The table lists defect formation energy, outward shift of the neighbours, gap between filled and empty levels and maximum atomic spin moment for 7 point defects in crystals that contain lanthanum. All values were calculated with PBE in VASP.

```
crystal,crystal structure,defect,defect formation energy (eV),mean outward shift of neighbours (Å),gap between filled and empty levels (eV),max. spin moment of an atom (μB)
La3Sc2InN6,P3m1,"N vacancy (site 6 of 6), cell of 35 atoms",1.612,0.25,0.0,0.05
LaScAl2O6,Imm2,"Sc vacancy, cell of 39 atoms",11.250,0.27,0.0,0.25
LaFeO3,R-3c,"La vacancy, cell of 29 atoms",8.572,0.23,0.0,3.56
LaTaO4,P2_1/c,"Ta vacancy, cell of 23 atoms",13.560,-0.18,0.9,0.33
BaLaGaO4,I4mm,"Ga vacancy, cell of 34 atoms",7.236,0.16,0.0,0.27
KLaTi2O6,Amm2,"Ti vacancy (site 2 of 2), cell of 29 atoms",14.171,0.15,0.0,0.69
LaYAl2O6,R32,"Al vacancy, cell of 39 atoms",11.596,0.14,0.1,0.36
```

The gap between filled and empty levels and the outward shift of the neighbours tend to move in opposite directions in this table. Of the crystals in the table, the Sc vacancy in LaScAl2O6 has the largest outward shift of the neighbours, at 0.27 Å. The smallest outward shift of the neighbours belongs to the Ta vacancy in LaTaO4, at -0.18 Å.